## Results for crystals that contain cadmium: band gap and formation energy

The table lists the band gap and formation energy of 9 crystals that contain cadmium, calculated with PBEsol+D3(BJ) in SIESTA. The mean atomic masses were derived from the formulas alone. With PBEsol+D3(BJ), calculated band gaps typically fall below measured values.

```
crystal	band gap (eV)	formation energy (eV/atom)	mean atomic mass (u)
HgCdTe2 (P3m1)	0.155	-0.1187	142
Cd2TeSe (Pmn2_1)	0.500	-0.3405	108
MgCd2Te3 (Pm)	1.365	-0.3932	105
CdHg3S4 (R3m)	0.000	-0.4221	105
ZnCdAsI (P3m1)	0.407	-0.2318	95
ZnCd4Se5 (I-4m2)	0.770	-0.4794	91
Mg5CdTe6 (Pm)	2.165	-0.6611	83
Cd3Br2Cl2F2 (Fmmm)	2.270	-1.3211	67
CdF2 (P3_121)	1.966	-2.0556	50
```

The band gap was largest for Cd3Br2Cl2F2, with 2.270 eV, and smallest for CdHg3S4, with 0.000 eV. Where the band gap was larger, the mean atomic mass was usually lower. Cd2TeSe (band gap 0.500 eV, mean atomic mass 108 u) and CdHg3S4 (band gap 0.000 eV, mean atomic mass 105 u) did not fit: the crystal with the larger band gap had the higher mean atomic mass.